The table lists the electron affinity and ionisation energy of 18 films that contain silicon. All values were calculated with HSE06@PBE in GPAW. All calculations start from structures that had been relaxed with r2SCAN.

| crystal | crystal structure | film | electron affinity (eV) | ionisation energy (eV) |
|---|---|---|---|---|
| SrGaSiH(11-20) | P3m1 | 6.3 Å | 3.7 | 4.1 |
| Si4GeSn(010) | Imm2 | 12.0 Å, H-capped | 3.4 | 4.4 |
| SiGe(0001) | P-6m2 | 12.9 Å, H-capped | 3.3 | 4.6 |
| SiGe2(101) | I4_1/amd | 11.6 Å, H-capped | 3.1 | 4.7 |
| SiGe3(100) | C2/m | 13.0 Å, H-capped | 3.4 | 4.7 |
| Si2Ge3Sn(100) | I-4m2 | 6.1 Å, H-capped | 3.1 | 4.8 |
| Si2Ge(010) | Imm2 | 11.7 Å, H-capped | 3.3 | 4.9 |
| Si3Ge2(001) | C2/m | 16.1 Å, H-capped | 3.5 | 5.0 |
| Si5Sn(11-20) | P3m1 | 6.0 Å, H-capped | 3.1 | 5.2 |
| SiC(10-10) | P6_3mc | 8.0 Å, H-capped | 1.8 | 5.6 |
| MgSiN2(010) | Pna2_1 | 16.2 Å | 2.0 | 6.4 |
| MgSiO3(001) | C2/c | 4.9 Å | 2.0 | 7.1 |
| Y2Si2O7(010) | P2_1/c | 10.8 Å | 1.9 | 7.7 |
| Li2SiO3(110) | Cmc2_1 | 13.7 Å | 1.9 | 8.2 |
| HfSiO4(010) | Cmmm | 16.4 Å | 4.9 | 8.3 |
| SnSiO4(010) | Cmmm | 6.4 Å | 5.4 | 8.8 |
| SiGeO4(001) | P2/c | 4.7 Å | 3.2 | 9.1 |
| SiO2(110) | rutile | 14.8 Å | 3.3 | 9.3 |

Of the crystals listed, SiO2(110) has the highest ionisation energy, at 9.3 eV. The lowest ionisation energy belongs to SrGaSiH(11-20), at 4.1 eV. Knowing the electron affinity of a crystal in this table says little about its ionisation energy. Crystals that contain oxygen number 7 in this table. Their mean ionisation energy is 8.4 eV, compared with 4.9 eV for the others.